Elastic constant C11, band gap and volume per atom of crystals of three elements

We used VASP with vdW-DF2 to calculate the elastic constant C11, band gap and volume per atom of 8 crystals of three elements. The table shows what came out.

```
crystal,structure,C11 (GPa),band gap (eV),volume per atom (Å³)
Si7GeC8,F-43m,360.1,2.00,11.09
Si7SnC8,F-43m,334.3,1.90,11.59
Si7PbC8,F-43m,319.6,1.91,11.84
MnNiF6,R-3,77.4,1.21,12.05
MnCoF6,R-3,67.3,0.52,12.43
LiBS2,I-42d,124.4,2.86,15.41
CSO,R3m,12.0,4.50,21.60
SeCO,R3m,10.7,3.66,24.44
```

Most of the time, the crystals whose elastic constant C11 is higher are the ones whose volume per atom is smaller. LiBS2 and MnNiF6 depart from this pattern. The elastic constant C11 is higher for LiBS2 (124.4 GPa) than for MnNiF6 (77.4 GPa), yet the volume per atom of LiBS2, at 15.41 Å³, is larger than the 12.05 Å³ found for MnNiF6.

The elastic constant C11 falls steadily along Si7GeC8 360.1 GPa, Si7SnC8 334.3 GPa, Si7PbC8 319.6 GPa, where one element moves down its group of the periodic table. Si7GeC8 comes out with the highest elastic constant C11 in the table, 360.1 GPa, while SeCO has the lowest, 10.7 GPa.